In the table below, 17 crystals that contain iron are listed together with their density and mean nearest-neighbour distance, which were calculated with AM05 using VASP. The mean atomic mass is determined by the formula alone and does not come from the calculations.

```
crystal	structure	density (g/cm³)	mean nearest-neighbour distance (Å)	mean atomic mass (u)
V6FeNi	Pm-3	7.2	2.35	52.52
FeRu2Pb	Heusler	12.8	2.69	116.30
Fe2Ni5Pt	P4/mmm	11.1	2.48	75.03
FeRu	P4/nmm	10.8	2.49	78.46
In3Fe	P4_2/mnm	8.1	2.59	100.08
Fe2CoSi	F-43m	7.8	2.39	49.68
Fe2CoGe	F-43m	9.1	2.43	60.81
AlFe3C	Pm-3m	6.8	2.00	41.31
Fe2Co3Pt3	P-4m2	14.5	2.56	109.22
FeCo	CsCl type	8.7	2.42	57.39
Fe3Co2Ni	P4/mmm	8.7	2.42	57.35
FeNi2Sn3	Cmmm	8.8	2.56	88.23
MnFeNiPt	Pmmm	12.6	2.56	91.14
FeNi	CsCl type	8.6	2.43	57.27
FeTe	rock salt	8.1	2.66	91.72
FeGe	P6/mmm	7.8	2.44	64.24
FeNiSb	half-Heusler	8.2	2.49	78.77
```

In this set, the mean nearest-neighbour distance is largest for FeRu2Pb and smallest for AlFe3C, with values of 2.69 Å and 2.00 Å. As a rule, the crystals with the larger mean nearest-neighbour distance are also those with the higher mean atomic mass. This does not hold for FeNi and FeCo. The mean nearest-neighbour distance of FeNi is larger (2.43 Å against 2.42 Å), but its mean atomic mass is lower (57.27 u against 57.39 u). A further exception is given by FeTe and Fe2Co3Pt3. The larger mean nearest-neighbour distance is found for FeTe (2.66 Å against 2.56 Å), yet its mean atomic mass (91.72 u) is lower than that of Fe2Co3Pt3 (109.22 u).